# Calculated volume per atom, maximum zone-centre phonon frequency without LO shift and band gap for crystals that contain hafnium

The table below lists the volume per atom, maximum zone-centre phonon frequency without LO shift and band gap of 7 crystals that contain hafnium. All values were calculated with GFN1-xTB in tblite.

```
crystal    structure  volume per atom (Å³)  max. phonon at Γ, no LO shift (cm⁻¹)  band gap (eV)
HfSi4C5         P3m1                 12.28                                   852           1.25
HfW3S8         P-6m2                 18.09                                   425           0.15
HfTi3Se8          Cm                 23.32                                   276           0.22
HfSi4GeN8      F-43m                  9.89                                   868           1.76
Zr2HfWS8        C2/m                 22.79                                   318           0.00
HfSi5N8           Pm                 12.03                                   964           1.83
HfNb3S8        I-42m                 18.47                                   301           0.00
```

Looking at the maximum zone-centre phonon frequency without LO shift, the two ends of the range are HfSi5N8 with 964 cm⁻¹ and HfTi3Se8 with 276 cm⁻¹. When the crystals are compared, those with a larger volume per atom usually show a lower maximum zone-centre phonon frequency without LO shift, though there may be exceptions. Zr2HfWS8 and HfNb3S8 go against this tendency. Zr2HfWS8 has the larger volume per atom of the two (22.79 Å³ against 18.47 Å³), but its maximum zone-centre phonon frequency without LO shift (318 cm⁻¹) is higher than that of HfNb3S8 (301 cm⁻¹). Taking only the 3 crystals that contain silicon, the mean maximum zone-centre phonon frequency without LO shift comes out as 895 cm⁻¹, compared with 330 cm⁻¹ for the remaining ones.